## Band gap and Young's modulus of crystals of four elements

The band gap and Young's modulus shown here for 13 crystals of four elements were not measured but calculated, with BEEF-vdW as implemented in VASP.

| crystal | structure | band gap (eV) | Young's modulus (GPa) |
|---|---|---|---|
| Al4Co2RhRu | I4/mmm | 0.00 | 292 |
| Ca2NbAlO6 | Fm-3m | 3.04 | 255 |
| Al4Co2AgRu | I4/mmm | 0.00 | 218 |
| TiZn2GeO6 | R3 | 2.52 | 215 |
| Ti4PdPt3Ge4 | P-43m | 0.81 | 135 |
| Ti4Pd3PtGe4 | P-43m | 0.59 | 122 |
| CaBiAsO6 | P312 | 1.46 | 118 |
| BaBiAsO6 | P312 | 1.51 | 94 |
| MgSn3C4N8 | R-3m | 1.00 | 64 |
| InCuSeS | Pm | 0.00 | 58 |
| AlGaIn2Sb4 | P-4m2 | 0.00 | 55 |
| Al2CuAgTe4 | I-4 | 1.01 | 49 |
| InTlAg2S4 | I-4 | 0.00 | 35 |

Although the Young's modulus of Al4Co2AgRu, 218 GPa, was close to that of TiZn2GeO6, 215 GPa, their band gap differed markedly, at 0.00 eV and 2.52 eV. The values in the table gave no indication that the band gap depended on the Young's modulus in a systematic way. A mean band gap of 2.13 eV was found for the 4 crystals that contain oxygen, and one of 0.38 eV for the rest.